Here we summarize r2SCAN calculations in the unnamed code of the lattice parameter c and volume per atom for 11 crystals of space group Aem2. Note that the mean atomic mass comes from the formula alone, not from the calculations.

```
crystal         c (Å)  mean atomic mass (u)  volume per atom (Å³)
CdCu2SiTe4     12.099                    97                28.314
Hf3TaSiC        8.738                   126                15.964
TiZnCu2Se2S2   10.917                    58                20.451
Hf3TaSiGe       9.210                   136                18.093
CdCu2SiSe4     11.362                    73                22.814
Al2GaInN4       9.094                    37                11.794
Li2HgSiSe4     11.073                    70                24.432
YMgScO4        11.276                    32                11.782
In2HgTe4       12.578                   134                36.322
Al3In3Sb2AsP3  11.658                    70                25.978
CdCu2SnTe4     12.384                   109                30.426
```

The lattice parameter c and the volume per atom tend to move in the same direction here, so crystals with a larger lattice parameter c generally have a larger volume per atom. One exception is YMgScO4, with a lattice parameter c of 11.276 Å and a volume per atom of 11.782 Å³, compared with Hf3TaSiGe, with a lattice parameter c of 9.210 Å and a volume per atom of 18.093 Å³. Its lattice parameter c is larger, but its volume per atom is smaller. The lattice parameter c of CdCu2SiSe4 (11.362 Å) is close to that of YMgScO4 (11.276 Å), yet their volume per atom differs clearly, at 22.814 Å³ and 11.782 Å³.